**Calculated minimum optical phonon frequency, elastic constant C12 and longitudinal speed of sound of crystals that contain hydrogen**

Runs with PBE in VASP give the minimum optical phonon frequency, elastic constant C12 and longitudinal speed of sound of 13 crystals that contain hydrogen shown below.

| crystal | min. optical phonon at Γ (cm⁻¹) | C12 (GPa) | longitudinal speed of sound (km/s) |
|---|---|---|---|
| NbH2 (fluorite) | 1071.3 | 132.2 | 6.6 |
| HfH2 (I4/mmm) | 1033.0 | 103.9 | 4.1 |
| CeCuSnH (P-3m1) | 80.8 | 57.8 | 4.3 |
| LaH2 (fluorite) | 800.0 | 48.9 | 4.6 |
| AgHF2 (R-3m) | 98.6 | 31.6 | 3.3 |
| Sr2PH (P4/mmm) | -29.8 | 30.6 | 4.7 |
| Ca2OsH6 (Fm-3m) | 163.6 | 26.9 | 4.9 |
| Ca2FeH6 (Fm-3m) | 205.7 | 23.6 | 6.6 |
| GaH2F (P4/mmm) | 93.0 | 14.2 | 6.1 |
| CsCaH3 (cubic perovskite) | 110.0 | 10.9 | 4.1 |
| Rb2KScH6 (Fm-3m) | -110.6 | 8.3 | 4.0 |
| RbKH2 (R-3m) | 65.0 | 6.7 | 3.5 |
| CsRbH2 (R-3m) | 41.5 | 5.1 | 2.6 |

As a rule, where the elastic constant C12 is higher, the minimum optical phonon frequency is higher too. Compare CeCuSnH with Ca2FeH6: the elastic constant C12 of CeCuSnH is higher at 57.8 GPa (against 23.6 GPa), but its minimum optical phonon frequency of 80.8 cm⁻¹ is lower than the 205.7 cm⁻¹ of Ca2FeH6. A further exception involves Sr2PH and CsCaH3. Of the two, Sr2PH has the higher elastic constant C12 (30.6 GPa versus 10.9 GPa) and yet the lower minimum optical phonon frequency (-29.8 cm⁻¹ versus 110.0 cm⁻¹). At the top in minimum optical phonon frequency stands NbH2 with 1071.3 cm⁻¹, at the bottom Rb2KScH6 with -110.6 cm⁻¹. The table gives imaginary frequencies a minus sign. A structure with such a frequency is not stable in the form shown.